Band gaps of crystals that contain gallium

This screening covered 15 crystals that contain gallium. Their band gaps were computed with WC in PySCF and are collected in the table. The crystal structures used here had been relaxed beforehand with PBEsol. The mean atomic mass depends only on the formula, so it is not a result of the calculations.

| crystal | mean atomic mass (u) | band gap (eV) |
|---|---|---|
| LuGaO3 (P3m1) | 58.5 | 0.969 |
| Ga3As2P (Cm) | 65.0 | 0.728 |
| AlGaBi2 (P3m1) | 128.7 | 0.000 |
| Ga3InN4 (P-43m) | 47.5 | 0.925 |
| GaP (zinc blende) | 50.3 | 1.452 |
| Al2Ga3As3P2 (Cm) | 55.0 | 0.862 |
| Ga3As2P (Imm2) | 65.0 | 0.758 |
| Ga3As2P (Cc) | 65.0 | 0.787 |
| GaInCu2O4 (P-3m1) | 47.0 | 0.307 |
| Nb3Ga (Pm-3n) | 87.1 | 0.000 |
| GaInN2 (P3m1) | 53.1 | 0.172 |
| MnGaPd2 (Heusler) | 84.4 | 0.000 |
| AlGaCu2O4 (P-3m1) | 36.0 | 1.216 |
| GaInO3 (R3c) | 46.5 | 1.574 |
| AlGaIn2O6 (R3) | 42.2 | 2.042 |

There is a general trend for the mean atomic mass to fall as the band gap rises, although it does not hold for every crystal. The rule does not hold for every pair. Although LuGaO3 has the larger band gap (0.969 eV, compared with 0.307 eV for GaInCu2O4), its mean atomic mass of 58.5 u is higher than the 47.0 u of GaInCu2O4.

Likewise, Ga3As2P (Cc) has a larger band gap than GaInN2 (0.787 eV and 0.172 eV), and yet the mean atomic mass is higher for Ga3As2P (Cc), with 65.0 u as opposed to 53.1 u for GaInN2. If we split the table into crystals that contain oxygen and those that do not, the 5 in the first group have a mean band gap of 1.222 eV and the rest a mean of 0.568 eV.